The table below covers 12 crystals that contain lithium. Its columns give the Fermi velocity and mean nearest-neighbour distance. None of these values was measured. They come from revPBE calculations in SIESTA.

\begin{tabular}{lrrr}
\hline
crystal & structure & mean Fermi velocity (×10⁵ m/s) & mean nearest-neighbour distance (Å) \\
\hline
Li3Hg & Fm-3m & 8.49 & 2.80 \\
LiAl2Pd & Heusler & 10.83 & 2.66 \\
LiAg & CsCl type & 9.21 & 2.79 \\
LiAl & P4/mmm & 10.76 & 2.76 \\
LiBi & P4/mmm & 12.38 & 3.23 \\
Li3Au & Cu3Au type & 6.86 & 2.83 \\
LiHg & CsCl type & 12.20 & 2.85 \\
Li3Cd & Fm-3m & 7.90 & 2.88 \\
LiAl & Fd-3m & 5.50 & 2.77 \\
LiPd3 & Cu3Au type & 3.01 & 2.77 \\
LiZn & CsCl type & 10.88 & 2.67 \\
Li3Au & Fm-3m & 7.27 & 2.74 \\
\hline
\end{tabular}

Of all crystals here, LiBi has the largest mean nearest-neighbour distance: 3.23 Å. LiAl2Pd has the smallest mean nearest-neighbour distance: 2.66 Å. Knowing the mean nearest-neighbour distance of a crystal in this table does not tell you much about its Fermi velocity. A similar mean nearest-neighbour distance does not mean a similar Fermi velocity. LiAl (P4/mmm) and LiAl (Fd-3m) show this: 2.76 Å and 2.77 Å for the mean nearest-neighbour distance, but 10.76 ×10⁵ m/s and 5.50 ×10⁵ m/s for the Fermi velocity.